Formation energy, shear modulus and elastic constant C13 computed for crystals that contain platinum

The table lists 15 crystals that contain platinum with their formation energy, shear modulus and elastic constant C13. Every value comes from my SevenNet-0 calculations in SevenNet. I should add that these calculations say nothing about whether every one of these crystals can be made. Some are known only on paper.

```
crystal     structure  formation energy (eV/atom)  shear modulus (GPa)  C13 (GPa)
NiPtRu2          P3m1                      0.0714                64.59        238
Mn3Ni2Pt3        P4mm                     -0.1123                36.74        215
ZrPtRuSi2       I-4m2                     -0.8831                17.49        175
Nb7Pt6           R-3m                     -0.4446                24.24        168
Mn5Ni4Pt       P4/mmm                     -0.1065                27.99        158
Al2CuPtRu2     P4/mmm                     -0.4593                42.51        158
Fe5Ni2Pt3      P4/mmm                     -0.1301                61.35        158
FePt           P4/mmm                     -0.2259                57.91        145
Al4Ni2PtRu       R-3m                     -0.8187                32.08        139
Al2NiCuPt        P3m1                     -0.5753                37.70         94
CaPt3PbO8         R3m                     -1.0727                37.89         84
LuPtBi       P4_2/mmc                     -0.8306                21.31         81
HfPtBi           I4mm                     -0.5524                22.22         79
MgPtO2           R-3m                     -1.4117                31.60         77
Na4PtO4          I4/m                     -1.1932                10.47         33
```

As far as I can see, elastic constant C13 and formation energy tend to rise together here. ZrPtRuSi2 and FePt don't fit the trend. Although ZrPtRuSi2 has the higher elastic constant C13 (175 GPa versus 145 GPa), its formation energy is lower: -0.8831 eV/atom against -0.2259 eV/atom. The spread in elastic constant C13 is set by NiPtRu2, at 238 GPa, and Na4PtO4, at 33 GPa.